### Maximum atomic spin moment and density of states near the Fermi level across point defects in crystals that contain aluminium

For 8 point defects in crystals that contain aluminium we calculated the maximum atomic spin moment and density of states near the Fermi level with LDA in SIESTA, and the results are gathered in the table below. The geometries were taken from an earlier relaxation with PBE.

| crystal | crystal structure | defect | max. spin moment of an atom (μB) | DOS within 0.4 eV of the Fermi level (states/eV per atom) |
|---|---|---|---|---|
| AlCoIr2 | P-3m1 | Ni-doped, cell of 32 atoms | 1.7 | 0.908 |
| Al2CoNi | P2/m | 25% Cu | 0.3 | 0.769 |
| TiAl4Cu | P4/nmm | V-doped, cell of 24 atoms | 0.0 | 0.685 |
| Mn2AlInGe2 | P4mm | 12.5% Si | 2.2 | 0.622 |
| TaAl3 | Cu3Au type | Fe-doped, cell of 32 atoms | 0.7 | 0.590 |
| Al6Co5Ru | P4/mmm | Mn-doped, cell of 24 atoms | 1.8 | 0.533 |
| Al2CoCu | P4/mmm | Cu-on-Al antisite, cell of 32 atoms | 0.0 | 0.488 |
| Al6CoRh3Ru2 | Pmmm | 16.7% Fe | 1.5 | 0.438 |

The density of states near the Fermi level ranges from 0.438 states/eV per atom for Al6CoRh3Ru2 with 16.7% Fe up to 0.908 states/eV per atom for Ni-doped AlCoIr2. We could not find any clear connection between the maximum atomic spin moment and the density of states near the Fermi level in these crystals.